## Calculated band gaps of crystals of space group Imm2 that contain arsenic

Below are 11 crystals of space group Imm2 that contain arsenic. Their band gaps were calculated with r2SCAN. The program was VASP. Structure relaxation was done separately, with PBEsol. Note the difference between the columns. The mean atomic mass follows from the formula, not from the calculations.

```
crystal,band gap (eV),mean atomic mass (u)
NbBiAs2I2,0.000,117.59
BiAs3Te4Se2,0.000,110.21
Ba4Cu4SbAsP2,0.000,88.51
Ga2In3As5,0.309,85.85
AlIn2As3,0.872,80.23
Ga3SbAs2,0.526,80.13
Ga2In3AsP4,1.024,68.27
Ga5SbAs2P2,0.874,68.22
Nb6AsP5,0.000,65.60
Al3As2P,1.777,43.63
Al5As2P3,1.771,37.77
```

The band gap and the mean atomic mass tend to move in opposite directions. There may be exceptions. An exception is AlIn2As3. Its band gap of 0.872 eV is larger than the 0.000 eV of Nb6AsP5. Its mean atomic mass of 80.23 u is higher than the 65.60 u of Nb6AsP5. The mean band gap is 1.473 eV for the 3 crystals that contain aluminium. It is 0.342 eV for the others.